### Density of states near the Fermi level, longitudinal speed of sound and mean nearest-neighbour distance for a set of crystals with the rock-salt structure

Table contents: density of states near the Fermi level, longitudinal speed of sound and mean nearest-neighbour distance of 11 crystals with the rock-salt structure, from PBEsol calculations performed with the unnamed plane-wave code.

| crystal | DOS within 0.2 eV of the Fermi level (states/eV per atom) | longitudinal speed of sound (km/s) | mean nearest-neighbour distance (Å) |
|---|---|---|---|
| ScN | 0.029 | 10.0 | 2.2331 |
| LaSb | 0.150 | 3.9 | 3.2263 |
| ZrC | 0.154 | 8.3 | 2.3343 |
| ZrN | 0.326 | 8.1 | 2.2762 |
| TiN | 0.401 | 10.0 | 2.1021 |
| ThN | 0.473 | 5.1 | 2.5623 |
| InS | 0.486 | 4.0 | 2.7932 |
| YSe | 0.494 | 4.7 | 2.8453 |
| SiSn | 0.518 | 4.3 | 2.7888 |
| InAs | 0.563 | 4.0 | 2.8251 |
| PaN | 0.627 | 5.2 | 2.4528 |

Crystals with a larger mean nearest-neighbour distance tend to have a lower longitudinal speed of sound. For YSe and InS the trend does not hold: YSe has the larger mean nearest-neighbour distance (2.8453 Å, 2.7932 Å for InS), and its longitudinal speed of sound of 4.7 km/s is higher than the 4.0 km/s of InS.